# Table of volume per atom and Poisson's ratio for crystals that contain silver

VASP 6.6.1 calculations with PBE supplied the volume per atom and Poisson's ratio of the 6 crystals that contain silver tabulated below.

```
crystal,structure,volume per atom (Å³),Poisson's ratio
Ag4SeS,Amm2,23.664,0.36
AgIO3,P6_3,17.984,0.46
AlAg3,Cu3Au type,17.137,0.37
AlAg,R-3m,16.965,0.39
ZnAg,CsCl type,16.136,0.39
AgPd3,Cu3Au type,15.844,0.36
```

No clear relation between Poisson's ratio and volume per atom appears in this table. Of the crystals listed, Ag4SeS has the largest volume per atom, 23.664 Å³, and AgPd3 the smallest, 15.844 Å³.